## Calculated surface energy, electron affinity and band gap for films with (11-20) faces

Listed here are 8 films with (11-20) faces together with their surface energy, electron affinity and band gap, which were obtained from PBE calculations in the unnamed plane-wave code.

| crystal | crystal structure | film | surface energy (J/m²) | electron affinity (eV) | band gap (eV) |
|---|---|---|---|---|---|
| GaAlP2(11-20) | R3m | 9.7 Å | 0.840 | 4.5 | 1.1 |
| SrCeO3(11-20) | P3m1 | 7.7 Å | 0.735 | 2.4 | 1.9 |
| Al2TeC(11-20) | R3m | 5.4 Å | 0.670 | 4.2 | 0.2 |
| GaBP2(11-20) | P3m1 | 3.5 Å | 0.368 | 4.3 | 1.3 |
| NaLaSeO(11-20) | R3m | 8.0 Å | 0.360 | 2.3 | 2.4 |
| MgZnSeS(11-20) | P3m1 | 6.0 Å | 0.351 | 3.4 | 2.7 |
| GaInSb2(11-20) | P3m1 | 6.8 Å | 0.331 | 4.3 | 0.6 |
| ZnCdSe2(11-20) | R3m | 8.4 Å | 0.242 | 4.2 | 1.5 |

In most cases, a larger band gap goes together with a smaller electron affinity. One deviation concerns GaAlP2(11-20) and Al2TeC(11-20), where the band gap is larger for GaAlP2(11-20) (1.1 eV, compared with 0.2 eV for Al2TeC(11-20)) but the electron affinity of GaAlP2(11-20) (4.5 eV) is larger than that of Al2TeC(11-20) (4.2 eV). The 3 crystals that contain gallium have a mean electron affinity of 4.4 eV, compared with 3.3 eV for the rest.